## Results for crystals that contain germanium, elastic constant C13 and Young's modulus

All 9 crystals that contain germanium in the table were run with PET-MAD-S 1.6 in UPET 0.3.1, and the columns give elastic constant C13 and Young's modulus.

| crystal | structure | C13 (GPa) | Young's modulus (GPa) |
|---|---|---|---|
| Ge2Sn9C | P3m1 | 31 | 49 |
| Ge7Sn | P3m1 | 26 | 82 |
| Si9GeSn6 | R3m | 34 | 82 |
| SiGe5 | P-3m1 | 34 | 100 |
| LuPdGe | P6_3mc | 73 | 117 |
| Si7Ge | I-42m | 58 | 134 |
| TiMoGe2 | P4mm | 79 | 216 |
| Si8GeSnC10 | R3m | 58 | 373 |
| GeSiC2 | I-42d | 118 | 385 |

The highest Young's modulus in the table belongs to GeSiC2 at 385 GPa, and the lowest to Ge2Sn9C at 49 GPa. In general, a higher Young's modulus comes with a higher elastic constant C13 in this table. Not every crystal follows the trend. For Si8GeSnC10 the Young's modulus is 373 GPa, higher than the 117 GPa of LuPdGe, and still its elastic constant C13 (58 GPa) is lower than that of LuPdGe (73 GPa). Averaged over the 3 crystals that contain carbon, the Young's modulus is 269 GPa, compared with 122 GPa for the rest.